# Table of minimum direct gap, mean nearest-neighbour distance and density: crystals that contain tungsten

Calculated with PBEsol in Quantum ESPRESSO, the minimum direct gap, mean nearest-neighbour distance and density of 8 crystals that contain tungsten are listed here.

| crystal | minimum direct gap (eV) | mean nearest-neighbour distance (Å) | density (g/cm³) |
|---|---|---|---|
| W3MoO12 (P4/mmm) | 0.27 | 1.900 | 6.3 |
| AlCuW2O8 (P2) | 0.80 | 1.876 | 7.8 |
| WMoO6 (Amm2) | 1.34 | 1.794 | 5.6 |
| Ag2WO4 (spinel) | 1.46 | 1.983 | 7.7 |
| Ba2SrWO6 (R-3) | 3.03 | 2.130 | 6.8 |
| WGe3Pb3O12 (R3) | 3.71 | 1.858 | 6.2 |
| CaWO4 (I4_1/a) | 4.02 | 1.902 | 6.2 |
| BeWO4 (F-43m) | 4.94 | 1.641 | 3.6 |

Where the mean nearest-neighbour distance is larger, the density is mostly higher too. The tendency fails for Ba2SrWO6 and AlCuW2O8: mean nearest-neighbour distance 2.130 Å against 1.876 Å, density 6.8 g/cm³ against 7.8 g/cm³. The crystal with the larger mean nearest-neighbour distance, Ba2SrWO6, has the lower density. The density is highest for AlCuW2O8 and lowest for BeWO4.